# Screening of crystals of four elements: density, elastic constant C33 and elastic constant C13

For each of 14 crystals of four elements, the density, elastic constant C33 and elastic constant C13 given in the table were obtained from MACE-MPA-0 calculations carried out with MACE 0.3.16.

| crystal | structure | density (g/cm³) | C33 (GPa) | C13 (GPa) |
|---|---|---|---|---|
| HfTaNbN3 | I4mm | 12.102 | 507.1 | 207.4 |
| TaNbAsP | P3m1 | 9.650 | 413.1 | 132.3 |
| ScHf2TaO8 | I-4 | 8.800 | 286.2 | 76.5 |
| ZnCo3Ni3Pd | P4mm | 9.153 | 249.5 | 161.4 |
| Al2CoNiRu | I4mm | 7.072 | 247.9 | 135.7 |
| Ti4CdP4S | I4/mmm | 3.961 | 220.6 | 38.1 |
| Mg2Zn2HgO5 | R3m | 5.722 | 199.6 | 70.0 |
| InNi2AuSb | P3m1 | 10.474 | 191.1 | 63.9 |
| SrHfCO | P3m1 | 6.642 | 170.2 | 76.8 |
| CaMgSO | R3m | 2.930 | 159.2 | 49.7 |
| Al5SbAs2P2 | I-4m2 | 3.343 | 110.9 | 64.8 |
| Mg2Zn3Se4S | R3m | 4.039 | 96.8 | 31.7 |
| Cu4Te2SeS | P3m1 | 5.735 | 87.8 | 46.1 |
| CaAsCN | R3m | 2.733 | 83.7 | 36.1 |

A positive relation between elastic constant C33 and density is apparent. Crystals whose elastic constant C33 is higher generally have a higher density, though not in every case. ScHf2TaO8 and InNi2AuSb go against this tendency. ScHf2TaO8 has the higher elastic constant C33 of the two (286.2 GPa against 191.1 GPa). Yet its density is lower: 8.800 g/cm³ against 10.474 g/cm³. Of the crystals in the table, 3 contain tantalum. Their density averages 10.184 g/cm³, against 5.619 g/cm³ for the others. The density ranges from 2.733 g/cm³ for CaAsCN to 12.102 g/cm³ for HfTaNbN3.